This data set lists the shear modulus, volume per atom and formation energy of 15 crystals of space group Pmm2, all calculated with SevenNet-l3i5 in SevenNet 0.13.0.

```
crystal,shear modulus (GPa),volume per atom (Å³),formation energy (eV/atom)
VMoN2,132.94,9.5,-0.744
FeCoNi,74.08,11.1,-0.030
MnFe2Ni5Pd4,72.36,12.7,-0.057
BaSrTiSnO6,81.61,13.6,-2.653
Fe2Ni2Pd3Pt,64.64,13.6,-0.100
BaHf2SnO6,43.55,14.7,-2.942
SrCaZr2O6,47.36,14.9,-3.165
TaWMo2P4,94.87,14.9,-0.746
TiNbW2Si4,55.37,15.0,-0.315
ZrTiW2Si4,46.00,15.9,-0.316
Nb4AsP3,93.08,16.7,-0.912
TaWMo2As4,53.07,16.8,-0.231
Zn2Be2TeSe3,28.61,21.9,-0.650
ZnBe2CdTeSe3,23.50,23.2,-0.613
Zn4Te3S,20.21,27.1,-0.530
```

Of all crystals in the table, Zn4Te3S has the largest volume per atom (27.1 Å³) and VMoN2 the smallest (9.5 Å³). Looking at the volume per atom and the shear modulus side by side, one tends to fall as the other rises.

Compare Nb4AsP3 with BaHf2SnO6. Although Nb4AsP3 has the larger volume per atom (16.7 Å³, against 14.7 Å³ for BaHf2SnO6), its shear modulus of 93.08 GPa is higher than the 43.55 GPa of BaHf2SnO6. The mean volume per atom is 24.1 Å³ for the 3 crystals that contain tellurium and 14.1 Å³ for all the others. Whether each of these crystals can be made is not something these calculations can show. Some exist only on paper.